For 10 crystals of space group P-4m2, the table shows the transverse speed of sound, elastic constant C44 and Young's modulus. These were obtained from PET-MAD-S 1.6 calculations in UPET.

```
crystal      transverse speed of sound (km/s)  C44 (GPa)  Young's modulus (GPa)
Ca3Hf3Si2C2                             3.282         54                    166
MgZnSe2                                 2.322         31                     60
GaAlSb2                                 2.360         35                     68
Si3Sn                                   3.404         52                    105
MgHgSe2                                 1.656         23                     42
GaBP2                                   4.738        104                    206
Al4Sb3As                                2.753         41                     78
Sr2CdSe2F2                              2.366         31                     73
TaW7                                    2.546         98                    308
MgCdSe2                                 1.960         25                     46
```

- The elastic constant C44 and the Young's modulus tend to rise together. Where the elastic constant C44 is higher, the Young's modulus is mostly higher too.
- Compare GaAlSb2 with Sr2CdSe2F2. The elastic constant C44 is higher for GaAlSb2 (35 GPa) than for Sr2CdSe2F2 (31 GPa). Still, the Young's modulus of GaAlSb2 is lower, at 68 GPa against 73 GPa.
- The 4 crystals that contain selenium have a mean elastic constant C44 of 28 GPa. For the others, the mean is 64 GPa.
- Consider MgZnSe2 31 GPa, MgCdSe2 25 GPa, MgHgSe2 23 GPa. Only one element changes, going down its group. The elastic constant C44 drops each time.